**Crystals of 5 elements: bulk modulus and density**

UPET calculations with PET-OMAD-S provided the bulk modulus and density of the 11 crystals of 5 elements in the table.

\begin{tabular}{lrrr}
\hline
crystal & structure & bulk modulus (GPa) & density (g/cm³) \\
\hline
MgZnSi2Sb2As2 & C2 & 55.83 & 4.43 \\
ZnCd4HgTe4Se2 & P3m1 & 44.13 & 6.13 \\
Cs4GeSnICl11 & Cm & 10.55 & 3.63 \\
ZrHf3Ti2C3N3 & P31m & 228.30 & 9.88 \\
Al2Ga2InAs4P & Cm & 65.01 & 4.57 \\
Hf4ZnAlGa5Ag & P-1 & 119.16 & 10.56 \\
Sr3CaZn2W2O12 & P1 & 143.20 & 6.75 \\
Ta4NbWC2N4 & Imm2 & 302.42 & 13.17 \\
CsRbZrI3Br3 & C2 & 9.84 & 4.46 \\
Sc2Ta2AlGa3Si4 & C2 & 121.51 & 6.95 \\
Cd4Hg4Te3Se4S & R3m & 46.04 & 6.81 \\
\hline
\end{tabular}

The density and the bulk modulus tend to increase together across the table. Contrary to this tendency, the bulk modulus of ZnCd4HgTe4Se2 (44.13 GPa) is lower than that of MgZnSi2Sb2As2 (55.83 GPa), even though the density of ZnCd4HgTe4Se2 (6.13 g/cm³) is higher than that of MgZnSi2Sb2As2 (4.43 g/cm³). Hf4ZnAlGa5Ag and Sr3CaZn2W2O12 also run counter to the tendency. Although Hf4ZnAlGa5Ag has the higher density, at 10.56 g/cm³ compared with 6.75 g/cm³, its bulk modulus of 119.16 GPa is lower than the 143.20 GPa of Sr3CaZn2W2O12. The density is highest for Ta4NbWC2N4, at 13.17 g/cm³, and lowest for Cs4GeSnICl11, at 3.63 g/cm³.